The mean nearest-neighbour distance and minimum direct gap of 14 crystals of four elements were calculated with PBEsol by means of GPAW. The values are reported in the table below. No calculation enters the mean atomic mass, which is fixed by the formula of each crystal.

| crystal | mean nearest-neighbour distance (Å) | minimum direct gap (eV) | mean atomic mass (u) |
|---|---|---|---|
| SrAgSF (P4/nmm) | 2.556 | 1.194 | 61.6 |
| SrCuBiS3 (Cmcm) | 2.536 | 1.608 | 76.1 |
| Sr2MgMoO6 (Fm-3m) | 2.094 | 2.119 | 39.1 |
| CsBaI2Cl (Pmmm) | 3.381 | 3.456 | 111.9 |
| BaTiSi3O9 (P-6c2) | 1.736 | 3.316 | 29.5 |
| La2YTaO7 (Cmmm) | 2.143 | 3.240 | 60.0 |
| AlGa6SbAs6 (Cm) | 2.473 | 0.289 | 72.6 |
| HgPbSeS (Pmm2) | 2.661 | 0.923 | 129.7 |
| Ga2TeSeS (Cc) | 2.414 | 1.850 | 75.6 |
| HfGe4SnO8 (P2/m) | 2.000 | 1.560 | 51.1 |
| BaSr2Ti3O9 (P4/mmm) | 2.116 | 2.092 | 40.0 |
| Cs2NaBiBr6 (Fm-3m) | 3.070 | 3.175 | 97.7 |
| Ba2CaWO6 (I4/m) | 2.134 | 2.927 | 59.5 |
| BaCaMg4P4 (P2/m) | 2.677 | 1.188 | 39.9 |

Among the crystals listed, CsBaI2Cl has the largest mean nearest-neighbour distance, at 3.381 Å, whereas the smallest mean nearest-neighbour distance, 1.736 Å, belongs to BaTiSi3O9. Crystals with a larger mean nearest-neighbour distance tend to have a higher mean atomic mass as well.

The tendency does not hold for BaCaMg4P4 and Ga2TeSeS. Here BaCaMg4P4 has the larger mean nearest-neighbour distance (2.677 Å, against 2.414 Å for Ga2TeSeS), but its mean atomic mass, 39.9 u, is lower than the 75.6 u found for Ga2TeSeS. Although HgPbSeS and BaCaMg4P4 hardly differ in the mean nearest-neighbour distance, at 2.661 Å and 2.677 Å, a clear difference is seen in the mean atomic mass, at 129.7 u and 39.9 u.